**Data on band gap, mean nearest-neighbour distance and work function for films that contain phosphorus**

For each of 17 films that contain phosphorus, the table gives band gap, mean nearest-neighbour distance and work function. The values come from calculations with PBE, carried out in VASP 6.6.1.

| crystal | crystal structure | film | band gap (eV) | mean nearest-neighbour distance (Å) | work function (eV) |
|---|---|---|---|---|---|
| B2PN(11-20) | R3m | 10.2 Å | 0.00 | 1.645 | 4.74 |
| Ni3P2Cl2(010) | C2/m | 4.7 Å | 0.00 | 2.213 | 4.95 |
| Co2PBr(11-20) | P-6m2 | 8.1 Å | 0.00 | 2.228 | 5.35 |
| CoReP(010) | Pnma | 7.6 Å | 0.00 | 2.251 | 5.04 |
| Ru2AsP(010) | Pmc2_1 | 12.9 Å | 0.00 | 2.293 | 4.16 |
| GaP(0001) | R-3m | 12.9 Å | 0.00 | 2.341 | 4.40 |
| VP(10-10) | NiAs type | 5.4 Å | 0.00 | 2.353 | 4.89 |
| ZrP2(010) | Pnma | 3.5 Å | 0.00 | 2.353 | 4.48 |
| LiCdNi2P2(100) | – | 8 Å, Cd at the surface | 0.00 | 2.354 | 4.53 |
| MoAsP(010) | Cmc2_1 | 11.6 Å | 0.00 | 2.391 | 4.74 |
| WP2(100) | C2/m | 3.7 Å | 0.00 | 2.438 | 4.70 |
| AlIn2P3(10-10) | P-3m1 | 9.9 Å | 0.00 | 2.523 | 4.35 |
| KMnP(100) | P4/nmm | 7.6 Å | 0.00 | 2.586 | 3.06 |
| Sn4P3(10-11) | R-3m | 6.9 Å | 0.00 | 2.669 | 4.42 |
| In2SbP(11-20) | R-3m | 8.0 Å | 0.00 | 2.754 | 4.09 |
| In5As3P2(001) | – | 14 Å, P at the surface | 0.00 | 2.765 | 4.51 |
| LaP(001) | rock salt | 12.1 Å | 0.00 | 2.952 | 3.70 |

Crystals with a larger work function tend to have a smaller mean nearest-neighbour distance. An exception is WP2(100): its work function is larger than that of Ru2AsP(010) (4.70 eV against 4.16 eV), but its mean nearest-neighbour distance is larger (2.438 Å against 2.293 Å). For B2PN(11-20) and WP2(100), the work function is 4.74 eV and 4.70 eV respectively, nearly the same, whereas the mean nearest-neighbour distance is 1.645 Å and 2.438 Å. Across the table, the mean nearest-neighbour distance ranges from 1.645 Å for B2PN(11-20) to 2.952 Å for LaP(001).